Minimum direct gap and ionisation energy of films that contain selenium

The table below lists minimum direct gap and ionisation energy for 11 films that contain selenium, calculated with r2SCAN in VASP 6.6.1. All structures had been relaxed with PBEsol before these calculations.

\begin{tabular}{lrrrr}
\hline
crystal & crystal structure & film & minimum direct gap (eV) & ionisation energy (eV) \\
\hline
Pb3SeS2(001) & Immm & 19.0 Å & 0.3 & 4.3 \\
RuSe2(001) & Pa-3 & 11.9 Å & 0.6 & 5.1 \\
SnPbTeSe(11-20) & R3m & 6.6 Å & 0.6 & 4.4 \\
CdHg2Te2Se(010) & – & 14 Å, Se at the surface & 0.7 & 5.4 \\
Te2Se(100) & C2 & 10.8 Å & 0.8 & 4.9 \\
Sn2SeS(100) & Pmn2\_1 & 6.2 Å & 0.9 & 5.0 \\
Cd3Se2S(010) & Imm2 & 19.1 Å & 1.5 & 6.1 \\
Cd2HgTe2Se(11-20) & P3m1 & 6.7 Å & 1.6 & 5.4 \\
Pb2SeS(100) & P4/nmm & 4.3 Å & 2.1 & 5.0 \\
Cd5SeS4(11-20) & R3m & 4.2 Å & 2.4 & 6.1 \\
MgCdSe2(110) & I-42d & 10.6 Å & 2.5 & 6.3 \\
\hline
\end{tabular}

MgCdSe2(110) has the largest minimum direct gap, 2.5 eV, and Pb3SeS2(001) the smallest, 0.3 eV. Minimum direct gap and ionisation energy tend to rise together: where minimum direct gap is larger, ionisation energy is usually higher. Pb2SeS(100) and CdHg2Te2Se(010) run against this tendency. Pb2SeS(100) has the larger minimum direct gap, 2.1 eV against 0.7 eV, yet its ionisation energy is lower: 5.0 eV against 5.4 eV. Averaged over the 5 crystals that contain cadmium, minimum direct gap is 1.7 eV. Over the other crystals it is 0.9 eV.